The values in the table were obtained from PET-MAD-S 1.6+D3(BJ) calculations in UPET and cover the formation energy, elastic constant C13 and elastic constant C12 of 16 crystals of space group R3m. Unlike the other columns, the mean atomic mass did not come from the calculations. It followed directly from the formula.

| crystal | formation energy (eV/atom) | C13 (GPa) | C12 (GPa) | mean atomic mass (u) |
|---|---|---|---|---|
| ScSbTeSe2 | -1.0598 | 21.99 | 22 | 90.45 |
| Bi3SbTe3Se3 | -0.3359 | 22.70 | 22 | 136.84 |
| BiSbSe3 | -0.3658 | 23.23 | 22 | 113.53 |
| In4TeSe2S | -0.6169 | 13.70 | 22 | 97.11 |
| ZnPbTeSe | -0.4017 | 8.94 | 23 | 119.79 |
| ZnSnSe2 | -0.5069 | 8.80 | 26 | 85.51 |
| BaCaNCl | -1.7681 | 31.05 | 31 | 56.72 |
| Al2SbAs | -0.3668 | 32.19 | 37 | 62.66 |
| Al4SbAs3 | -0.4747 | 33.36 | 41 | 56.81 |
| Cd7Se3S4 | -0.8004 | 42.53 | 50 | 82.29 |
| CdHg4S5 | -0.3847 | 45.36 | 51 | 107.51 |
| MoAsBr | -0.3602 | 21.71 | 51 | 83.59 |
| AlBiTeSe2 | -0.5139 | 17.28 | 67 | 104.30 |
| MoS2 | -1.0745 | 7.65 | 72 | 53.36 |
| Si6SnC7 | -0.1177 | 60.61 | 104 | 26.52 |
| ScAl2InN4 | -1.2419 | 90.10 | 153 | 33.72 |

Across the table, the elastic constant C12 was generally lower for crystals whose mean atomic mass was higher. AlBiTeSe2 did not follow this tendency. Its mean atomic mass was higher than that of BaCaNCl (104.30 u against 56.72 u), yet its elastic constant C12 was higher, at 67 GPa against 31 GPa. Likewise, ZnSnSe2 had an elastic constant C12 of 26 GPa while CdHg4S5 had one of 51 GPa, which was higher, even though CdHg4S5 had the higher mean atomic mass (107.51 u against 85.51 u). Among the crystals in the table, 8 contain selenium. Their mean elastic constant C12 came to 32 GPa, while the remaining crystals averaged 68 GPa.